Band gap, mean nearest-neighbour distance, density and formation energy computed for a set of crystals that contain phosphorus

The values of band gap, mean nearest-neighbour distance, density and formation energy shown here for 13 crystals that contain phosphorus were obtained from calculations with r2SCAN, run in the unnamed plane-wave code.

| crystal | structure | band gap (eV) | mean nearest-neighbour distance (Å) | density (g/cm³) | formation energy (eV/atom) |
|---|---|---|---|---|---|
| Li3PS4 | I-42m | 3.27 | 2.2007 | 1.913 | -1.0900 |
| AlIn3P4 | P-43m | 1.69 | 2.4524 | 4.229 | -0.4612 |
| ZnP2 | Pna2_1 | 1.66 | 2.2336 | 3.585 | -0.3276 |
| ThP2 | Pnma | 0.00 | 2.7517 | 7.380 | -1.2427 |
| In2SbP | R3m | 0.00 | 2.6326 | 5.235 | -0.2471 |
| Ge3Sn3P5N3 | P-6 | 0.00 | 2.1415 | 4.475 | 0.3869 |
| CuPS | Pnma | 0.00 | 2.1438 | 4.050 | -0.3106 |
| Ga4PN3 | Pm-3m | 0.00 | 2.2521 | 6.394 | 0.2648 |
| LaY4P5 | R-3m | 0.00 | 2.8693 | 4.513 | -1.8663 |
| CrP | Pnma | 0.00 | 2.2932 | 5.757 | -0.4320 |
| MgNi2P | Pnma | 0.00 | 2.3203 | 5.714 | -0.5756 |
| Ga3BSbP3 | Pmm2 | 0.00 | 2.2931 | 4.568 | -0.2223 |
| Ga5As2PN2 | R3m | 0.00 | 2.1521 | 5.306 | -0.2290 |

There is a general tendency for a higher density to go with a smaller band gap. A departure from this pattern is seen for AlIn3P4 and ZnP2. Their densities are 4.229 g/cm³ and 3.585 g/cm³, so AlIn3P4 has the higher density, but the band gaps are 1.69 eV and 1.66 eV, so the band gap of AlIn3P4 is larger. The highest density in the table belongs to ThP2 (7.380 g/cm³), the lowest to Li3PS4 (1.913 g/cm³). It should be kept in mind that these calculations say nothing about whether each crystal can actually be made. Some of them are known only on paper.